# Elastic constant C11, elastic constant C33 and volume per atom in a set of crystals of space group P4mm

For 8 crystals of space group P4mm, the elastic constant C11, elastic constant C33 and volume per atom were calculated with PBEsol using VASP 6.6.1, and the results are given below.

```
crystal      C11 (GPa)  C33 (GPa)  volume per atom (Å³)
TiCr2WC2           506     527.91                  10.7
ZnIrRuSn           303     331.00                  14.9
Ta2Si3Ge           277     408.66                  14.8
TiAlCoCu           226     214.38                  12.7
CoNi3Pt2Si6        220     419.61                  12.4
AlGaAu             108     193.69                  17.9
Li2Ag2TeSe          80      64.49                  19.7
NaSr2SiI            40      25.67                  42.0
```

The largest volume per atom belongs to NaSr2SiI, at 42.0 Å³, while TiCr2WC2 has the smallest, at 10.7 Å³. The volume per atom and the elastic constant C33 tend to move in opposite directions: a larger volume per atom usually goes with a lower elastic constant C33. Compared with TiAlCoCu, ZnIrRuSn has a larger volume per atom (14.9 Å³ against 12.7 Å³) but a higher elastic constant C33 (331.00 GPa against 214.38 GPa), which runs against the trend.